We ran PBE+U calculations in VASP for 7 crystals of space group P-31c that contain fluorine. The table gives the resulting volume per atom, formation energy and lattice parameter c for each of them.

| crystal | volume per atom (Å³) | formation energy (eV/atom) | c (Å) |
|---|---|---|---|
| LiVPdF6 | 12.2 | −2.62 | 9.36 |
| CaCoAgF6 | 14.6 | −2.65 | 9.38 |
| CaFeAgF6 | 14.9 | −2.86 | 9.61 |
| SrVTlF6 | 17.6 | −3.27 | 9.68 |
| CaNiCuF6 | 13.2 | −2.78 | 9.89 |
| SrTlNiF6 | 16.6 | −2.81 | 10.17 |
| BaNaNiF6 | 16.5 | −2.97 | 10.71 |

The volume per atom is largest for SrVTlF6 (17.6 Å³) and smallest for LiVPdF6 (12.2 Å³). In most cases, the crystal with the higher formation energy has the smaller volume per atom. CaCoAgF6 and CaNiCuF6 go against this tendency. With a formation energy of −2.65 eV/atom, CaCoAgF6 is above CaNiCuF6 (−2.78 eV/atom), while the volume per atom of CaCoAgF6, 14.6 Å³, is larger than that of CaNiCuF6, 13.2 Å³.